Below are 10 crystals of four elements. Their mean nearest-neighbour distance, band gap and density were calculated with LDA. The program was SIESTA 5.4.2. The mean atomic mass comes from the formula alone. No calculation was needed for it.

```
crystal,structure,mean nearest-neighbour distance (Å),band gap (eV),mean atomic mass (u),density (g/cm³)
BaAu2AsP,I4mm,2.63,0.0,127,10.1
TaNbW2As8,Cm,2.57,0.0,103,10.0
Ba2ZnWO6,Fm-3m,2.12,2.9,62,8.0
Ba2GaSbO6,P4/mmm,2.14,0.0,56,7.2
ZnCd2Hg2Se5,Imm2,2.57,0.0,109,6.8
ZnCd4Te2S3,I4mm,2.58,0.0,87,6.7
YScInN3,Imm2,2.27,1.0,48,6.5
Sr2ZnMoO6,Fm-3m,2.09,2.0,43,6.0
Be2Cd4Te3Se3,P3m1,2.48,0.3,91,5.8
Ga2In2SeS3,Cm,2.39,0.8,68,4.7
```

As a rule, a larger band gap goes with a smaller mean nearest-neighbour distance in this table. Not every pair follows the trend. For Be2Cd4Te3Se3, the band gap is 0.3 eV and the mean nearest-neighbour distance is 2.48 Å. For Ba2GaSbO6, they are 0.0 eV and 2.14 Å. So Be2Cd4Te3Se3 has the larger band gap but the larger mean nearest-neighbour distance. 3 crystals in the table contain oxygen. Their mean band gap is 1.6 eV. The mean for the others is 0.3 eV. Measured band gaps are usually larger than those calculated with LDA.